**The band gap and extinction coefficient at 589 nm of crystals of four elements**

This table gives calculated values of the band gap and extinction coefficient at 589 nm for 8 crystals of four elements. The calculations were carried out with SCAN+rVV10 in VASP. Structural relaxation was done separately, with r2SCAN, before the properties were calculated. While the other quantities were calculated, the mean atomic mass is obtained simply from the formula.

```
crystal    structure  mean atomic mass (u)  band gap (eV)  extinction coefficient at 589 nm
CaAg2SiS4       I222                    52          0.822                              0.03
CuCSN         P6_3mc                    30          2.157                              0.00
CuTeCN        P6_3mc                    54          1.503                              0.23
GaCd2AgO4      I-42m                    58          0.000                              0.44
GaCd2AgO4       Ama2                    58          0.000                              0.40
CuCNO         P6_3mc                    26          1.606                              0.00
CaAu2SiS4       I222                    74          1.386                              0.02
CuSeCN        P6_3mc                    42          2.015                              0.01
```

In general, the band gap is smaller where the extinction coefficient at 589 nm is higher, with some exceptions. Not every pair follows this rule. With 0.23 against 0.03, CuTeCN has a higher extinction coefficient at 589 nm than CaAg2SiS4, but its band gap is larger: 1.503 eV compared with 0.822 eV. The 3 crystals that contain silver have a mean extinction coefficient at 589 nm of 0.29, compared with 0.05 for the others.